# Net spin moment per atom and mean nearest-neighbour distance computed for a set of sheets that contain chromium

We calculated net spin moment per atom and mean nearest-neighbour distance for 14 sheets that contain chromium. All values come from PBE calculations carried out in VASP.

\begin{tabular}{lrr}
\hline
crystal & net moment per atom (μB) & mean nearest-neighbour distance (Å) \\
\hline
CrBi2Te2S2 & 0.57 & 2.8044 \\
Cr2GePbI2 & 1.36 & 2.7888 \\
CrMoGe2Te6 & 0.60 & 2.6258 \\
Cr2I5Cl & 0.75 & 2.6040 \\
CrSiTe3 & 0.60 & 2.5411 \\
TiCrSe3 & 0.74 & 2.5383 \\
CrGaBr6 & 0.38 & 2.5240 \\
Ti2Cr2Se5S & 0.78 & 2.4900 \\
CrMoGe2Se6 & 0.60 & 2.4497 \\
TiCrSeS2 & 0.77 & 2.4135 \\
Cr2ICl5 & 0.75 & 2.4031 \\
TiCrS3 & 0.58 & 2.3978 \\
CrClO & 1.00 & 2.1073 \\
CrRe2MoO12 & 0.06 & 1.7836 \\
\hline
\end{tabular}

Sorting the crystals by net spin moment per atom does not bring any clear order into their mean nearest-neighbour distances. Among the 3 crystals that contain iodine, the net spin moment per atom averages 0.95 μB. For the remaining crystals, the average is 0.61 μB.